Crystals of space group I-42m: formation energy, band gap and volume per atom

The following table contains calculated values: the formation energy, band gap and volume per atom of 9 crystals of space group I-42m, obtained with LDA in CP2K 2026.2.

```
crystal     formation energy (eV/atom)  band gap (eV)  volume per atom (Å³)
Si5GeC2                           0.28           0.00                 14.36
Cu2HgSnTe4                       -0.11           0.00                 29.06
Ag2HgSnSe4                       -0.18           0.00                 26.62
Ga4GeSb2Te                       -0.16           0.16                 26.69
Zn2AlAgO4                        -1.82           0.24                 11.72
TiAl2PbO6                        -2.68           0.82                  9.70
Ti2InAgO6                        -2.37           0.95                 10.69
ZnAl2SiAs4                       -0.33           1.30                 21.59
Al2GaInP4                        -0.48           1.52                 21.01
```

In general, a larger band gap goes together with a lower formation energy. An exception is Al2GaInP4. Its band gap of 1.52 eV exceeds the 0.82 eV of TiAl2PbO6, but its formation energy, -0.48 eV/atom, is higher than that of TiAl2PbO6, -2.68 eV/atom. Likewise, ZnAl2SiAs4 has a larger band gap than Zn2AlAgO4, 1.30 eV as opposed to 0.24 eV, but its formation energy of -0.33 eV/atom is higher than that of Zn2AlAgO4, which is -1.82 eV/atom. Of the crystals in the table, 4 contain aluminium. Their mean band gap is 0.97 eV, and that of the others 0.22 eV.